Here we turn to 11 crystals of space group I4/mmm. Their mean nearest-neighbour distance, density and formation energy, as listed in the table, come from calculations with PBEsol performed in the unnamed plane-wave code. The column for mean atomic mass stands apart from the others, being derived from the formula rather than calculated.

| crystal | mean nearest-neighbour distance (Å) | density (g/cm³) | formation energy (eV/atom) | mean atomic mass (u) |
|---|---|---|---|---|
| LiHf2 | 3.00 | 9.90 | 0.157 | 121.3 |
| Fe2Ni | 2.44 | 8.69 | 0.000 | 56.8 |
| AuPd3 | 2.77 | 14.16 | -0.045 | 129.1 |
| V7Mn | 2.52 | 6.83 | -0.091 | 51.4 |
| Ta2CuRh | 2.75 | 14.68 | -0.159 | 132.1 |
| Co2NiSi6 | 2.29 | 5.06 | -0.570 | 38.3 |
| Ti3MoC4 | 2.14 | 6.04 | -0.759 | 35.9 |
| Al3InN4 | 2.05 | 5.49 | -0.788 | 31.5 |
| Hf6TaWC8 | 2.23 | 13.54 | -0.832 | 95.7 |
| LaPd2Ge2 | 2.67 | 8.71 | -0.887 | 99.4 |
| Bi2SeO2 | 2.50 | 9.63 | -1.027 | 105.8 |

At the upper end of the mean nearest-neighbour distance values stands LiHf2 with 3.00 Å. The lower end is held by Al3InN4, with 2.05 Å. Broadly speaking, mean nearest-neighbour distance and mean atomic mass move together: the crystals whose mean nearest-neighbour distance is larger mostly show a higher mean atomic mass. Counter to this trend, the mean nearest-neighbour distance of LiHf2 (3.00 Å) is larger than that of Ta2CuRh (2.75 Å), and yet the mean atomic mass of LiHf2 (121.3 u) is lower than that of Ta2CuRh (132.1 u). Despite an almost equal mean nearest-neighbour distance, 2.52 Å for V7Mn and 2.50 Å for Bi2SeO2, the two crystals show a distinctly different mean atomic mass: 51.4 u and 105.8 u, respectively.